Ionisation energy and electron affinity of films with (001) faces

For 9 films with (001) faces, I ran optB88-vdW calculations in SIESTA and collected the ionisation energy and electron affinity in the table below. Before these calculations, the structures had been relaxed with PBE.

<table>
<tr><th>crystal</th><th>crystal structure</th><th>film</th><th>ionisation energy (eV)</th><th>electron affinity (eV)</th></tr>
<tr><td>HfTiO4(001)</td><td>C2/m</td><td>6.5 Å</td><td>8.5</td><td>4.730</td></tr>
<tr><td>ZnSnO3(001)</td><td>C2/m</td><td>18.0 Å</td><td>7.7</td><td>6.553</td></tr>
<tr><td>ZrGeO4(001)</td><td>I4_1/a</td><td>8.0 Å</td><td>7.6</td><td>4.045</td></tr>
<tr><td>BaWO4(001)</td><td>I4_1/a</td><td>6.5 Å</td><td>6.7</td><td>2.167</td></tr>
<tr><td>KNa2I3(001)</td><td>–</td><td>11 Å, Na at the surface</td><td>6.0</td><td>2.516</td></tr>
<tr><td>KI(001)</td><td>–</td><td>11 Å, K at the surface</td><td>5.5</td><td>1.415</td></tr>
<tr><td>Rb2KI3(001)</td><td>–</td><td>11 Å, Rb at the surface</td><td>5.3</td><td>1.156</td></tr>
<tr><td>Cs2KI3(001)</td><td>–</td><td>11 Å, Cs at the surface</td><td>4.8</td><td>0.544</td></tr>
<tr><td>ScN(001)</td><td>rock salt</td><td>9.0 Å</td><td>3.5</td><td>3.372</td></tr>
</table>

- ZnSnO3(001) has the largest electron affinity in the table at 6.553 eV, and Cs2KI3(001) the smallest electron affinity at 0.544 eV.
- There is a tendency for the ionisation energy to be higher where the electron affinity is larger.
- ScN(001) and KI(001) go against this: the electron affinity of ScN(001) is larger (3.372 eV against 1.415 eV), yet its ionisation energy is lower (3.5 eV against 5.5 eV).
- The mean electron affinity is 1.408 eV among the 4 crystals that contain potassium and 4.173 eV among the others.